Comparing crystals of three elements by density and elastic constant C12

Here we look at 13 crystals of three elements. For each one, the table gives the density and elastic constant C12 as calculated with SevenNet-l3i5 using SevenNet.

```
crystal       structure  density (g/cm³)  C12 (GPa)
VWN                 R3m            12.03        262
ZnCd2Pt          P4/mmm            11.02        106
LaHo3N4           Pm-3m             9.16         99
Al2Co3Ru3         P-6m2             8.64        237
CdCuO2            P-4m2             7.04        163
InAgO2             R-3m             6.84         71
CdCu2O3            P3m1             5.91        115
Y2Sc3N5            R-3m             4.95         99
Li2Sn2C3            R3m             4.85         83
RbAgI2            P-3m1             4.64         16
Si2SnC3            P3m1             4.59        117
KTlBr2            P-3m1             4.32         12
BaMgGe     half-Heusler             3.92         23
```

Looking down the column, VWN has the highest elastic constant C12 in the table (262 GPa), while KTlBr2 has the lowest (12 GPa). As a general pattern, the density tends to be higher where the elastic constant C12 is higher. Some crystals may not follow it. Looking closely, Si2SnC3 and InAgO2 do not fit the pattern. The elastic constant C12 is 117 GPa for Si2SnC3 and 71 GPa for InAgO2, while the density is 4.59 g/cm³ for Si2SnC3 and 6.84 g/cm³ for InAgO2, so the density of Si2SnC3 is lower. For a further exception, take CdCuO2 and ZnCd2Pt. You would expect CdCuO2, with the higher elastic constant C12 of 163 GPa against 106 GPa, to follow the trend. Its density, however, is lower: 7.04 g/cm³ for CdCuO2 compared with 11.02 g/cm³ for ZnCd2Pt.